Table of computed formation energy, volume per atom and density for crystals of 5 elements

We compute the formation energy, volume per atom and density of 9 crystals of 5 elements with MACE-MPA-0, using MACE 0.3.16, and collect the results in the table below. We obtain the mean atomic mass from the chemical formula, not from the calculations.

| crystal | structure | formation energy (eV/atom) | mean atomic mass (u) | volume per atom (Å³) | density (g/cm³) |
|---|---|---|---|---|---|
| BaSrZrRuO6 | Cm | −2.517 | 51 | 14.010 | 6.1 |
| LiZnAl4Fe2Ni4 | Pm | −0.366 | 44 | 12.004 | 6.1 |
| Ge2BiSbTe2Se3 | Cm | −0.193 | 108 | 30.239 | 5.9 |
| MgGa3InCdO8 | R3m | −1.957 | 42 | 11.948 | 5.8 |
| Al2GaInCd2O8 | Pm | −2.053 | 42 | 12.047 | 5.8 |
| CoNiPdRuSi8 | Cm | −0.345 | 46 | 14.403 | 5.3 |
| Ag10P2S8I3Cl | Cm | −0.237 | 76 | 24.738 | 5.1 |
| AlGa3SbAs2P | Cm | −0.329 | 67 | 24.191 | 4.6 |
| Na2SnSbCO7 | P2_1/m | −1.674 | 34 | 15.533 | 3.7 |

The table spans volume per atom values between 11.948 Å³, for MgGa3InCdO8, and 30.239 Å³, for Ge2BiSbTe2Se3. A higher formation energy mostly goes with a larger volume per atom in this set. Compared with BaSrZrRuO6, LiZnAl4Fe2Ni4 has a higher formation energy (−0.366 eV/atom against −2.517 eV/atom), yet a smaller volume per atom (12.004 Å³ against 14.010 Å³), contrary to the trend. Averaged over the 3 crystals that contain antimony, the volume per atom is 23.321 Å³. The other crystals give a mean of 14.858 Å³.